Listed below are 18 point defects in crystals that contain nitrogen. For each, the maximum shift of a host atom, outward shift of the neighbours and density of states near the Fermi level were calculated with PBE, using the unnamed plane-wave code.

\begin{tabular}{lrrrrr}
\hline
crystal & crystal structure & defect & max. shift of a host atom (Å) & mean outward shift of neighbours (Å) & DOS within 0.4 eV of the Fermi level (states/eV per atom) \\
\hline
Hf3InN4 & Pm-3m & Hf-on-In antisite, cell of 32 atoms & 0.054 & 0.0 & 0.3 \\
HfTi2N3 & P2/m & N vacancy (site 2 of 4), cell of 23 atoms & 0.058 & 0.0 & 0.4 \\
Hf2Nb3WN6 & P3m1 & W-on-Hf antisite (site 1 of 2), cell of 48 atoms & 0.046 & 0.0 & 0.3 \\
TiNb3N4 & P-6m2 & Nb vacancy (site 1 of 2), cell of 31 atoms & 0.148 & 0.1 & 0.4 \\
Nb5C2N3 & Cm & Nb vacancy (site 5 of 5), cell of 29 atoms & 0.199 & 0.2 & 0.4 \\
Al2Ga2AsPN2 & P2 & Ga-on-P antisite, cell of 32 atoms & 0.456 & 0.2 & 0.1 \\
Ta6C2N & P312 & Ta vacancy, cell of 26 atoms & 0.140 & 0.0 & 0.4 \\
Zr2Hf3N5 & R-3m & Zr vacancy, cell of 29 atoms & 0.092 & 0.1 & 0.3 \\
Ta2CN & P3m1 & Ta vacancy (next to 3 C and 1 N), cell of 35 atoms & 0.405 & 0.1 & 0.5 \\
Ta2NbN3 & P-6 & Nb vacancy, cell of 35 atoms & 0.094 & 0.1 & 0.2 \\
In2CN & R-3m & C vacancy, cell of 27 atoms & 0.098 & 0.1 & 0.3 \\
AlGaPN & Pmm2 & N vacancy, cell of 31 atoms & 0.247 & 0.1 & 0.1 \\
WMo3N4 & P-3m1 & Mo vacancy (site 2 of 2), cell of 31 atoms & 0.097 & 0.0 & 0.4 \\
TaWMoN3 & R3 & Ta-on-Mo antisite, cell of 24 atoms & 0.026 & 0.0 & 0.4 \\
ZrHfN2 & C2/m & N vacancy (next to 2 Hf and 4 Zr), cell of 31 atoms & 0.075 & 0.0 & 0.3 \\
W2MoN3 & P3m1 & Mo vacancy (site 2 of 2), cell of 47 atoms & 0.185 & 0.0 & 0.6 \\
Ta2NbCN2 & Pm & C vacancy, cell of 35 atoms & 0.068 & 0.0 & 0.2 \\
Zr2CN & P4/mmm & Zr vacancy (next to 2 C and 4 N), cell of 31 atoms & 0.120 & 0.1 & 0.2 \\
\hline
\end{tabular}

As a rule, a larger maximum shift of a host atom comes with a larger outward shift of the neighbours. The trend is clear but not strict. The Mo vacancy in W2MoN3 and the Zr vacancy in Zr2Hf3N5 go against this tendency. The Mo vacancy in W2MoN3 has the larger maximum shift of a host atom of the two (0.185 Å against 0.092 Å). Yet its outward shift of the neighbours is smaller (0.0 Å against 0.1 Å). The C vacancy in In2CN and the Mo vacancy in WMo3N4 have nearly the same maximum shift of a host atom, at 0.098 Å and 0.097 Å. Their values of the outward shift of the neighbours differ clearly, at 0.1 Å and 0.0 Å.